For 9 crystals of four elements, the formation energy, bulk modulus, density and shear modulus were computed with PET-OMAD-S. The program used was UPET. The table summarises the results.

| crystal | formation energy (eV/atom) | bulk modulus (GPa) | density (g/cm³) | shear modulus (GPa) |
|---|---|---|---|---|
| SrCaSbI (Pmmm) | -1.29 | 32 | 4.526 | 18.4 |
| Ba3SrLi4P4 (C2/m) | -0.94 | 39 | 3.757 | 29.6 |
| Ta3Nb3P4N2 (C2) | -0.90 | 221 | 9.632 | 111.1 |
| ScInAsN (P3m1) | -0.62 | 83 | 5.149 | 16.1 |
| TaNbRe2Si8 (P-1) | -0.49 | 198 | 8.892 | 142.9 |
| MgZn2CdTe4 (P3m1) | -0.48 | 42 | 5.234 | 16.4 |
| CaAl2SiPb (P3m1) | -0.16 | 48 | 4.625 | 16.1 |
| In2B2Sb3P (P3m1) | 0.28 | 65 | 5.827 | 29.2 |
| GeSnPb3C3 (Cm) | 1.14 | 79 | 8.615 | 41.6 |

Of the crystals in the table, Ta3Nb3P4N2 has the highest density, 9.632 g/cm³, and Ba3SrLi4P4 has the lowest, 3.757 g/cm³. In most cases, a crystal whose bulk modulus is higher also has a density that is higher. Not every crystal fits this picture. For ScInAsN the bulk modulus is 83 GPa, which is higher than the 65 GPa of In2B2Sb3P, but for In2B2Sb3P the density is 5.827 g/cm³, and that of ScInAsN, 5.149 g/cm³, is lower.